## Computed degree of spin polarisation near the Fermi level and maximum atomic spin moment for a set of crystals of three elements

For 9 crystals of three elements, the degree of spin polarisation near the Fermi level and maximum atomic spin moment were determined by calculation. The method was PBE and the code was VASP. The geometries used here were obtained from earlier relaxations with PBEsol. The mean atomic mass listed in the table is obtained from the composition alone and not from the calculations.

| crystal | degree of spin polarisation (%) | mean atomic mass (u) | max. spin moment of an atom (μB) |
|---|---|---|---|
| FeNi3B4 (Pm) | 10.03 | 34.4 | 0.77 |
| Co2Ni3Cu (C2/m) | 61.94 | 59.6 | 1.67 |
| LaCo2P2 (I4/mmm) | 44.56 | 63.7 | 0.39 |
| Cs2CrCl4 (I4/mmm) | 100.00 | 65.7 | 3.64 |
| Cs2FeCl4 (I4/mmm) | 100.00 | 66.2 | 3.53 |
| Cs2CuCl4 (I4/mmm) | 18.70 | 67.3 | 0.34 |
| LaCo2As2 (I4/mmm) | 7.24 | 81.3 | 0.80 |
| FeCoSb4 (P2/m) | 8.54 | 100.3 | 0.57 |
| FeIr3Sn4 (R3) | 65.61 | 138.4 | 1.69 |

The mean degree of spin polarisation near the Fermi level is 72.90 % for the 3 crystals that contain chlorine and 32.99 % for all others. In broad terms, the degree of spin polarisation near the Fermi level tends to be higher where the maximum atomic spin moment is larger. LaCo2As2 and LaCo2P2 run counter to this tendency. The maximum atomic spin moment of LaCo2As2 (0.80 μB) exceeds that of LaCo2P2 (0.39 μB), whereas the degree of spin polarisation near the Fermi level of LaCo2As2 (7.24 %) is lower than that of LaCo2P2 (44.56 %). Another deviation concerns FeCoSb4 and Cs2CuCl4. Although the maximum atomic spin moment of FeCoSb4 is larger (0.57 μB versus 0.34 μB), its degree of spin polarisation near the Fermi level is lower (8.54 % versus 18.70 %).